How crystals that contain oxygen compare in minimum direct gaps

For 12 crystals that contain oxygen, we calculate the minimum direct gaps with PBEsol, running the calculations in GPAW, and collect the results in the table below. The atomic positions and cell shapes are relaxed beforehand with r2SCAN. Unlike the other columns, the mean atomic mass needs no calculation beyond the formula itself.

\begin{tabular}{lrrr}
\hline
crystal & structure & mean atomic mass (u) & minimum direct gap (eV) \\
\hline
GeO2 & Fd-3m & 34.9 & 2.740 \\
Ga2O3 & C2/m & 37.5 & 2.127 \\
Y2Ge2O7 & Fd-3m & 39.6 & 3.521 \\
Sr2ZrTiO6 & P4/mmm & 41.0 & 2.119 \\
Ba2SrTi3O9 & Cmmm & 43.3 & 1.923 \\
WMoO6 & Pc & 47.0 & 1.802 \\
HfTiO4 & I-4m2 & 48.4 & 2.390 \\
SnO2 & P6\_222 & 50.2 & 2.044 \\
HfGeO4 & P-4m2 & 52.5 & 1.129 \\
ZrHf3O8 & P1 & 62.9 & 4.289 \\
LaLuO3 & P2\_1/m & 72.4 & 3.971 \\
Ag2PbO2 & C2/c & 91.0 & 1.495 \\
\hline
\end{tabular}

ZrHf3O8 has the largest minimum direct gap in the table, 4.289 eV, while HfGeO4 has the smallest, 1.129 eV. In these crystals, the minimum direct gap does not follow the mean atomic mass in any clear way.